## The effective hole mass, formation energy and density of crystals of space group R-3m

For this report, the effective hole mass, formation energy and density of 14 crystals of space group R-3m were calculated with PBEsol using VASP, and the results are collected in the following table.

```
crystal     hole mass (mₑ)  formation energy (eV/atom)  density (g/cm³)
BaPb3Se2S2             0.3                      −0.889            7.099
ZrHf5N8                0.6                      −1.766            9.977
Mg6ZnSe7               0.7                      −1.135            4.540
Al4GaN5                0.9                      −1.157            4.836
Cs2CdPbF6              1.6                      −2.482            5.829
LaSiO                  1.4                      −2.188            5.157
SrPb3Se2S2             0.2                      −0.913            7.036
YAgF4                  3.6                      −3.024            5.258
Mg4SnSe3S2             0.7                      −1.140            4.218
CdPb3Se2S2             0.3                      −0.523            7.809
SrCaI2F2               0.6                      −2.746            4.167
Mg3ZnO4                1.1                      −2.465            4.449
Na5CuSb2               0.4                      −0.315            3.343
CaPb3Se2S2             0.2                      −0.908            6.943
```

There is a tendency in the table for a larger effective hole mass to go together with a lower formation energy, even if not every crystal fits it. Al4GaN5 does not follow this trend, however: its effective hole mass is larger than that of SrCaI2F2 (0.9 mₑ against 0.6 mₑ), yet its formation energy, −1.157 eV/atom, is higher than the −2.746 eV/atom of SrCaI2F2. Taking only the 3 crystals that contain fluorine, the mean effective hole mass is 1.9 mₑ, while for the remaining crystals it is 0.6 mₑ.